For this exercise we took 13 point defects in crystals that contain magnesium and calculated their outward shift of the neighbours, defect formation energy and density of states near the Fermi level with PBEsol, using the unnamed plane-wave code. The results are in the table.

| crystal | crystal structure | defect | mean outward shift of neighbours (Å) | defect formation energy (eV) | DOS within 0.4 eV of the Fermi level (states/eV per atom) |
|---|---|---|---|---|---|
| Mg3MnZn2O6 | P3m1 | Mg-on-Zn antisite (site 2 of 2), cell of 36 atoms | −0.002 | −2.390 | 0.042 |
| MgAl3B8 | Pmmm | Mg-on-Al antisite (site 2 of 2), cell of 48 atoms | 0.026 | −0.421 | 0.091 |
| Mg2BiO4 | spinel | Mg vacancy, cell of 27 atoms | 0.213 | 6.862 | 0.190 |
| MgAl2Cu | Cmcm | Mg-on-Cu antisite, cell of 32 atoms | 0.153 | 1.908 | 0.270 |
| Mg2Pd3Si | R-3m | Si vacancy, cell of 23 atoms | 0.015 | 2.667 | 0.338 |
| LiMg14Sn | Amm2 | Mg vacancy (site 6 of 7), cell of 31 atoms | −0.041 | 0.688 | 0.397 |
| Mg4Pd3 | R-3 | Pd-on-Mg antisite (next to 7 Mg and 7 Pd), cell of 28 atoms | −0.017 | 1.806 | 0.397 |
| La2MgZn3Al4 | P-4m2 | Al vacancy (site 3 of 3), cell of 29 atoms | −0.200 | 0.937 | 0.442 |
| LaMgGa | P-62m | Mg vacancy, cell of 26 atoms | −0.011 | 1.544 | 0.588 |
| CaMg2 | P6_3/mmc | Ca-on-Mg antisite (12-fold site), cell of 36 atoms | 0.085 | 0.823 | 0.692 |
| YMgAg | P-62m | Mg-on-Ag antisite, cell of 27 atoms | 0.098 | 0.306 | 0.867 |
| MgSc | CsCl type | Mg-on-Sc antisite, cell of 32 atoms | −0.007 | 0.062 | 1.073 |
| La6MgAl | P4/mmm | Mg vacancy, cell of 31 atoms | −0.021 | 1.696 | 1.340 |

The defect formation energy was highest for the Mg vacancy in Mg2BiO4 at 6.862 eV and lowest for the Mg-on-Zn antisite in Mg3MnZn2O6 at −2.390 eV. We also compared the outward shift of the neighbours with the defect formation energy, but in this table the two showed no clear relation. The defect energies were for neutral defects, with atoms exchanged with the pure elements.